Crystals of space group Pmc2_1 that contain nickel: lattice parameter c, density and volume per atom

The lattice parameter c, density and volume per atom shown for these 9 crystals of space group Pmc2_1 that contain nickel come from PET-MAD-S 1.6 calculations run in UPET 0.3.1. No calculation is needed for the mean atomic mass, which the formula fixes.

\begin{tabular}{lrrrr}
\hline
crystal & c (Å) & density (g/cm³) & mean atomic mass (u) & volume per atom (Å³) \\
\hline
NiPtSi2 & 5.3962 & 9.627 & 77 & 13.37 \\
CoNiSiGe & 5.2108 & 7.343 & 55 & 12.34 \\
NiPdGe2 & 5.5867 & 8.753 & 78 & 14.72 \\
TiAl2Ni & 4.8818 & 4.689 & 40 & 14.21 \\
Ni3PtSi4 & 5.2508 & 7.869 & 60 & 12.75 \\
YHfCoNi & 6.5552 & 9.091 & 96 & 17.58 \\
GaNi2Bi & 5.8900 & 10.080 & 99 & 16.31 \\
NiPdSi2 & 5.4076 & 6.904 & 55 & 13.31 \\
Ti3NiSi4 & 6.5386 & 4.603 & 39 & 14.19 \\
\hline
\end{tabular}

As a rule, the lattice parameter c is larger where the volume per atom is larger, with some exceptions. Compared with NiPdSi2, TiAl2Ni has the larger volume per atom (14.21 Å³ against 13.31 Å³) and still the smaller lattice parameter c (4.8818 Å against 5.4076 Å).